### On the bulk modulus, mean nearest-neighbour distance and lattice parameter c of crystals of space group P4/m

In the table that follows, 10 crystals of space group P4/m are listed together with their bulk modulus, mean nearest-neighbour distance and lattice parameter c. These values were not measured but calculated, with MACE-MPA-0 in MACE.

| crystal | bulk modulus (GPa) | mean nearest-neighbour distance (Å) | c (Å) |
|---|---|---|---|
| Y4AlPd4Bi | 76.42 | 2.86 | 3.9033 |
| Hf4AlNi4Sn | 142.00 | 2.61 | 3.3383 |
| Fe5NiRh4 | 192.47 | 2.55 | 2.9850 |
| ReWS6 | 86.44 | 2.28 | 4.5758 |
| Sr2ZrPbO6 | 125.52 | 2.23 | 4.2868 |
| Sr2HfPbO6 | 133.10 | 2.20 | 4.2483 |
| Sc8AlInN10 | 200.18 | 2.19 | 4.5038 |
| Sr2HfNbO6 | 150.74 | 2.19 | 4.1403 |
| LaNdB4C4 | 198.70 | 1.78 | 3.8849 |
| CaZrB4C4 | 206.07 | 1.73 | 3.4097 |

As a tendency, the bulk modulus decreased across the table as the mean nearest-neighbour distance increased. This did not hold for Fe5NiRh4 and Sr2HfPbO6. The mean nearest-neighbour distance of Fe5NiRh4 was larger (2.55 Å against 2.20 Å), while its bulk modulus was higher (192.47 GPa against 133.10 GPa). The comparison of Hf4AlNi4Sn with ReWS6 gave one more exception. In spite of the larger mean nearest-neighbour distance of Hf4AlNi4Sn, 2.61 Å compared with 2.28 Å, its bulk modulus of 142.00 GPa was higher than the 86.44 GPa of ReWS6. With a mean nearest-neighbour distance of 2.20 Å for Sr2HfPbO6 and 2.19 Å for Sc8AlInN10, the two were almost equal in this respect, yet their bulk modulus differed clearly, at 133.10 GPa against 200.18 GPa.